# Worked example: densities of states near the Fermi level of crystals that contain phosphorus

This exercise uses 8 crystals that contain phosphorus. Their densities of states near the Fermi level come from calculations with PW91 in Elk. The structures used here come from an earlier relaxation with PBEsol. Note the mean atomic mass column. It is taken from the formula, not from the calculations.

```
crystal  structure  DOS within 0.2 eV of the Fermi level (states/eV per atom)  mean atomic mass (u)
Cu2PF        P-4m2                                                       0.25                  44.3
NbAgP2        R-3m                                                       0.37                  65.7
NbAuP2        R-3m                                                       0.42                  88.0
MoP        WC type                                                       0.38                  63.5
BP       NiAs type                                                       0.26                  20.9
BP       rock salt                                                       0.37                  20.9
BP         WC type                                                       0.31                  20.9
InP      rock salt                                                       0.53                  72.9
```

Crystals with a higher density of states near the Fermi level mostly have a higher mean atomic mass as well. BP (rock salt) has a higher density of states near the Fermi level than Cu2PF (0.37 states/eV per atom against 0.25 states/eV per atom). Yet its mean atomic mass is lower: 20.9 u against 44.3 u. The mean density of states near the Fermi level is 0.31 states/eV per atom for the 3 crystals that contain boron. For the others it is 0.39 states/eV per atom.